Debye temperature, longitudinal speed of sound, lattice parameter c and density of crystals of space group C2/m that contain carbon

Listed here are 10 crystals of space group C2/m that contain carbon together with their Debye temperature, longitudinal speed of sound, lattice parameter c and density, each obtained from a SevenNet-0 calculation in SevenNet.

```
crystal    elastic Debye temperature (K)  longitudinal speed of sound (km/s)  c (Å)  density (g/cm³)
Hf4CN3                            415.93                                5.46  5.583            13.41
SrZrC4                            358.74                                5.60  7.275             4.40
TiTa4WC6                          423.05                                5.88  5.444            12.97
ZrAlW2C4                          285.86                                5.94  5.392            10.02
ZrNbW2C4                          386.36                                6.09  5.511            11.01
Ta3Nb2C5                          501.80                                6.46  7.103            11.56
HfTi2WC4                          503.52                                6.51  5.384             9.70
TaNb3C2N2                         490.94                                6.65  5.503             9.46
Zr4CN3                            574.62                                7.47  5.681             6.95
Ti4CN3                            840.59                                9.62  5.226             5.24
```

Crystals with a higher longitudinal speed of sound mostly also have a higher Debye temperature. For ZrAlW2C4 (longitudinal speed of sound 5.94 km/s, Debye temperature 285.86 K) and Hf4CN3 (longitudinal speed of sound 5.46 km/s, Debye temperature 415.93 K), the tendency fails: the higher longitudinal speed of sound belongs to ZrAlW2C4, yet its Debye temperature is lower.